**Summary of minimum direct gaps across crystals that contain chlorine**

The table lists minimum direct gaps for 7 crystals that contain chlorine, calculated with rSCAN in GPAW. The crystal structures had been relaxed with r2SCAN before these calculations. Unlike the other columns, the mean atomic mass needs no calculation: the formula fixes it.

```
crystal   structure  minimum direct gap (eV)  mean atomic mass (u)
CaCl2        rutile                    5.865                 36.99
K2CdCl4      I4/mmm                    4.187                 47.49
TlClO4        F-43m                    5.261                 50.64
Rb2SnCl6      Fm-3m                    3.012                 55.82
Rb2PtCl6      Fm-3m                    2.102                 64.30
Rb2PbCl6      Fm-3m                    1.578                 65.65
Cs2CdCl4     I4/mmm                    4.162                 74.29
```

As a rule, though not without exceptions, a crystal with a higher mean atomic mass has a smaller minimum direct gap. The comparison between Cs2CdCl4 and Rb2PtCl6 breaks the pattern. The mean atomic mass is 74.29 u for Cs2CdCl4 and 64.30 u for Rb2PtCl6, but the minimum direct gap of Cs2CdCl4, 4.162 eV, is larger than the 2.102 eV found for Rb2PtCl6. Mean minimum direct gap: 2.231 eV for the 3 crystals that contain rubidium, 4.869 eV for the rest.